The table below lists the maximum gap near the Fermi level, change in volume per atom, distance to the site's neighbours and substitution energy of 15 aluminium-doped crystals that contain nitrogen, calculated with r2SCAN in VASP.

```
crystal,crystal structure,defect,max. gap near the Fermi level (eV),change in volume (%),mean distance to neighbours (Å),substitution energy (eV)
BaSi6N8O,Imm2,"Al-doped, cell of 32 atoms",4.508,1.59,1.79,1.6
Si3N4,I-43d,"Al-doped, cell of 28 atoms",4.567,1.53,1.85,1.0
Si3Sn3N8,C2,"Al-doped, cell of 28 atoms",1.663,1.13,1.93,0.3
Zr3Ge3N8,C2,"Al-doped, cell of 28 atoms",1.936,0.32,1.95,-1.4
Y2ScGaN4,R-3m,"Al-doped, cell of 32 atoms",1.215,0.26,2.21,1.6
Si3Ge3N8,P3,"Al-doped, cell of 28 atoms",3.878,0.25,1.85,-1.0
SiGe5N8,R-3m,"Al-doped, cell of 28 atoms",2.701,0.14,1.89,-1.0
Ga5In3N8,P3m1,"Al-doped, cell of 48 atoms",0.570,-0.37,1.93,-1.9
SiGe2Sn3N8,Imm2,"Al-doped, cell of 28 atoms",1.559,-0.37,2.06,-1.7
Ga2InN3,P6_3mc,"Al-doped, cell of 36 atoms",0.993,-0.46,1.93,-1.9
YGa2N3,P3m1,"Al-doped, cell of 24 atoms",1.806,-0.76,1.95,-1.8
Y2ScInN4,R3m,"Al-doped, cell of 32 atoms",1.150,-1.97,2.23,-1.7
Sc5InN6,P2/m,"Al-doped, cell of 24 atoms",1.135,-2.09,2.17,2.3
InN,wurtzite,"Al-doped, cell of 36 atoms",0.246,-2.18,1.93,-2.7
Sc3InN4,C2/m,"Al-doped, cell of 32 atoms",0.990,-2.25,2.17,-2.3
```

The change in volume per atom and the maximum gap near the Fermi level tend to rise together: a larger change in volume per atom usually comes with a larger maximum gap near the Fermi level. For Al-doped Ga5In3N8 (change in volume per atom -0.37 %, maximum gap near the Fermi level 0.570 eV) and Al-doped Y2ScInN4 (change in volume per atom -1.97 %, maximum gap near the Fermi level 1.150 eV), the tendency fails: the larger change in volume per atom belongs to Al-doped Ga5In3N8, yet its maximum gap near the Fermi level is smaller. Of all entries, Al-doped InN has the smallest maximum gap near the Fermi level at 0.246 eV, and Al-doped Si3N4 the largest at 4.567 eV. Among the 6 crystals that contain silicon, the maximum gap near the Fermi level averages 3.146 eV, while the others average 1.116 eV.